This record gives calculated minimum direct gap and mean nearest-neighbour distance for 9 crystals of space group P-31m. The calculations were run in VASP 6.6.1 with r2SCAN.

```
crystal     minimum direct gap (eV)  mean nearest-neighbour distance (Å)
BaSb2O6                         3.9                               2.0776
SrSb2O6                         4.0                               2.0576
CaSb2O6                         3.9                               2.0398
CaTa2O6                         4.7                               2.0373
LiAlPb2O6                       0.4                               2.0116
Li2ZrF6                         7.5                               1.9988
Li3AlGa2O6                      5.7                               1.9950
SrAs2O6                         4.6                               1.9162
CdAs2O6                         3.4                               1.8903
```

Sorting the entries by minimum direct gap did not bring any order into the mean nearest-neighbour distance. The largest mean nearest-neighbour distance in the table belonged to BaSb2O6, at 2.0776 Å, and the smallest to CdAs2O6, at 1.8903 Å.